# A comparison of band gap, electron affinity and ionisation energy across films with (0001) faces

For this report I calculated the band gap, electron affinity and ionisation energy of 9 films with (0001) faces, using RPBE in GPAW, and the results are gathered in the table below. The crystal structures had already been relaxed with PBE before these calculations were done.

```
crystal           crystal structure                    film  band gap (eV)  electron affinity (eV)  ionisation energy (eV)
Si3N4(0001)                  P6_3/m                   7.3 Å          1.791                    3.66                    5.46
In2O3(0001)                    R-3c                   7.4 Å          1.626                    4.93                    6.55
CaMg2Sb2(0001)                P-3m1                   7.6 Å          1.528                    2.48                    4.01
Ge15P2N18(0001)                   –   8 Å, P at the surface          0.953                    4.49                    5.44
Ge15As2N18(0001)                  –  8 Å, As at the surface          0.890                    4.32                    5.21
Ge15Sb2N18(0001)                  –  8 Å, Sb at the surface          0.758                    4.07                    4.82
Ge3N4(0001)                       –   8 Å, N at the surface          0.689                    4.96                    5.65
Sn(0001)                   P6_3/mmc         3.8 Å, H-capped          0.586                    4.21                    4.80
SiSn(0001)                    P-6m2         7.0 Å, H-capped          0.542                    3.86                    4.40
```

The ionisation energy is highest for In2O3(0001), at 6.55 eV, and lowest for CaMg2Sb2(0001), at 4.01 eV. Crystals whose electron affinity is larger mostly turn out to have a higher ionisation energy as well. Sn(0001) and Si3N4(0001) are a case where the tendency fails, since Sn(0001) has the larger electron affinity (4.21 eV compared with 3.66 eV) but an ionisation energy that is lower (4.80 eV compared with 5.46 eV).